# Crystals of space group Cmcm that contain boron and their calculated Fermi velocity, lattice parameter c and lattice parameter b

We have now completed r2SCAN calculations in VASP for 7 crystals of space group Cmcm that contain boron, and the table below gives the resulting Fermi velocity, lattice parameter c and lattice parameter b for each of them.

```
crystal  mean Fermi velocity (×10⁵ m/s)  c (Å)  b (Å)
CoB                               3.316  3.014  7.134
CrB                               3.584  2.903  7.801
FeB                               3.908  2.925  7.598
VB                                4.115  2.960  8.012
PtB                               5.981  3.255  7.546
ReB                               6.128  2.972  9.113
WB                                7.029  3.099  8.463
```

The table suggests that a higher Fermi velocity goes, more often than not, with a larger lattice parameter b. The comparison between PtB and CrB runs the other way. Although the Fermi velocity of PtB is higher, at 5.981 ×10⁵ m/s against 3.584 ×10⁵ m/s, its lattice parameter b is smaller, at 7.546 Å against 7.801 Å. Of all the entries, WB shows the highest Fermi velocity, namely 7.029 ×10⁵ m/s, and CoB the lowest, namely 3.316 ×10⁵ m/s.